# Computed maximum gap near the Fermi level and defect formation energy across hydrogen interstitials

The table covers 13 hydrogen interstitials. Each row gives maximum gap near the Fermi level and defect formation energy as calculated with PBEsol, using Quantum ESPRESSO 7.5.

| crystal | crystal structure | defect | max. gap near the Fermi level (eV) | defect formation energy (eV) |
|---|---|---|---|---|
| HfO2 | Pca2_1 | H interstitial, cell of 25 atoms | 4.302 | 2.737 |
| AlGaO3 | R32 | H interstitial, cell of 41 atoms | 3.901 | 3.210 |
| Sc2AlInO6 | R3 | H interstitial, cell of 41 atoms | 3.376 | 2.151 |
| Si2GeO6 | C2 | H interstitial, cell of 37 atoms | 2.654 | 1.709 |
| Al2O3 | R-3c | H interstitial, cell of 41 atoms | 2.642 | 3.383 |
| CaV2O6 | C2/m | H interstitial, cell of 28 atoms | 2.595 | -0.006 |
| GaInO3 | R32 | H interstitial, cell of 41 atoms | 1.570 | 1.006 |
| MgSc2S4 | spinel | H interstitial, cell of 29 atoms | 1.539 | 1.325 |
| AlGaIn2S6 | R3 | H interstitial, cell of 31 atoms | 0.947 | 0.942 |
| SnS2 | Fd-3m | H interstitial, cell of 25 atoms | 0.885 | 0.442 |
| ZnO | wurtzite | H interstitial, cell of 37 atoms | 0.659 | 0.974 |
| Al2SbAs | R3m | H interstitial, cell of 29 atoms | 0.556 | 0.936 |
| GaCuW2O8 | P2 | H interstitial, cell of 25 atoms | 0.280 | 0.544 |

The H interstitial in HfO2 has the largest maximum gap near the Fermi level in the table, 4.302 eV, and the H interstitial in GaCuW2O8 the smallest, 0.280 eV. The maximum gap near the Fermi level and the defect formation energy mostly go together. A larger maximum gap near the Fermi level usually comes with a higher defect formation energy. Against this tendency, the H interstitial in CaV2O6 has a larger maximum gap near the Fermi level than the H interstitial in ZnO (2.595 eV against 0.659 eV) and yet a lower defect formation energy (-0.006 eV against 0.974 eV). The maximum gap near the Fermi level hardly separates the H interstitial in Al2O3 (2.642 eV) from the H interstitial in CaV2O6 (2.595 eV), while the defect formation energy does: 3.383 eV for the H interstitial in Al2O3, -0.006 eV for the H interstitial in CaV2O6. The crystals that contain oxygen (9 of them) have a mean maximum gap near the Fermi level of 2.442 eV, the others one of 0.982 eV.

The defects are neutral, and their energies refer to atoms exchanged with the pure elements.